Films that contain sodium: surface energy, minimum direct gap and ionisation energy

Each row is one of 13 films that contain sodium. The surface energy, minimum direct gap and ionisation energy come from calculations with PBE. The program was GPAW 26.7.0.

| crystal | crystal structure | film | surface energy (J/m²) | minimum direct gap (eV) | ionisation energy (eV) |
|---|---|---|---|---|---|
| K2NaCl3(11-20) | P-3m1 | 4.3 Å | 0.2 | 4.530 | 6.14 |
| CsNaF2(11-20) | R-3m | 7.6 Å | 0.1 | 4.696 | 5.63 |
| Na2Te(010) | Pnma | 9.6 Å | 0.3 | 1.656 | 4.22 |
| NaInF4(11-20) | R-3m | 7.8 Å | 0.3 | 4.304 | 8.11 |
| NaCl(001) | rock salt | 14.0 Å | 0.1 | 4.997 | 6.74 |
| Na2HgO2(110) | I4/mmm | 4.9 Å | 0.2 | 2.028 | 4.76 |
| Na5I2Cl3(100) | C2/m | 18.4 Å | 0.2 | 3.573 | 6.57 |
| Na2ZnGeO4(010) | C2/m | 7.6 Å | 0.8 | 1.440 | 4.31 |
| NaBiSe2(001) | Fd-3m | 9.1 Å | 0.2 | 1.543 | 4.82 |
| NaS2(110) | I-42d | 3.4 Å | 0.2 | 2.313 | 5.25 |
| Na2Bi2TeS3(010) | Cm | 10.4 Å | 0.4 | 0.946 | 4.73 |
| NaYS2(11-20) | R-3m | 4.0 Å | 0.6 | 3.133 | 5.64 |
| NaAgO(110) | half-Heusler | 4.0 Å | 0.3 | 1.519 | 4.80 |

- The largest minimum direct gap belongs to NaCl(001), with 4.997 eV. The smallest minimum direct gap belongs to Na2Bi2TeS3(010), with 0.946 eV.
- Compare the minimum direct gap with the ionisation energy. In most cases the crystal whose minimum direct gap is larger also has the higher ionisation energy.
- Compare CsNaF2(11-20) and Na5I2Cl3(100). CsNaF2(11-20) has the larger minimum direct gap, 4.696 eV against 3.573 eV. But its ionisation energy, 5.63 eV, is lower than the 6.57 eV of Na5I2Cl3(100).
- For the 3 crystals that contain chlorine, the minimum direct gap averages 4.367 eV. For all the others it averages 2.358 eV.